# Net spin moment per atom and work function of films that contain manganese

Given below are net spin moment per atom and work function of 10 films that contain manganese, as calculated with LDA using CP2K 2026.2. Prior to these calculations, all structures had been relaxed with PBEsol.

```json
[
  {"crystal": "MgMnGe(100)", "crystal structure": "P4/nmm", "film": "9.6 Å", "net moment per atom (μB)": 0.83, "work function (eV)": 4.24},
  {"crystal": "MnGa(110)", "crystal structure": "P4/mmm", "film": "15.1 Å", "net moment per atom (μB)": 1.36, "work function (eV)": 4.75},
  {"crystal": "Mn2ZnAl(110)", "crystal structure": "P4/mmm", "film": "5.7 Å", "net moment per atom (μB)": 1.52, "work function (eV)": 4.42},
  {"crystal": "MnSiSb2(11-20)", "crystal structure": "P3m1", "film": "6.0 Å", "net moment per atom (μB)": 0.92, "work function (eV)": 4.95},
  {"crystal": "CaMn2Ge2(100)", "crystal structure": "I4/mmm", "film": "3.9 Å", "net moment per atom (μB)": 1.29, "work function (eV)": 3.87},
  {"crystal": "MnNi2Sn(110)", "crystal structure": "Heusler", "film": "8.4 Å", "net moment per atom (μB)": 1.09, "work function (eV)": 4.52},
  {"crystal": "MnZn(110)", "crystal structure": "CsCl type", "film": "10.4 Å", "net moment per atom (μB)": 1.63, "work function (eV)": 4.75},
  {"crystal": "Mn2CuSn(100)", "crystal structure": "Ama2", "film": "8.6 Å", "net moment per atom (μB)": 1.53, "work function (eV)": 4.54},
  {"crystal": "MnAlCdCu(110)", "crystal structure": "P4mm", "film": "6.0 Å", "net moment per atom (μB)": 0.85, "work function (eV)": 4.54},
  {"crystal": "MnGe(001)", "crystal structure": "P2_13", "film": "4.7 Å", "net moment per atom (μB)": 1.29, "work function (eV)": 4.20}
]
```

In this table, the net spin moment per atom does not follow the work function in any clear way. At 1.63 μB, the net spin moment per atom of MnZn(110) is the largest in the table. The smallest is that of MgMnGe(100), at 0.83 μB. Similar work function does not imply similar net spin moment per atom, as shown by MnNi2Sn(110) (4.52 eV, 1.09 μB) and Mn2CuSn(100) (4.54 eV, 1.53 μB).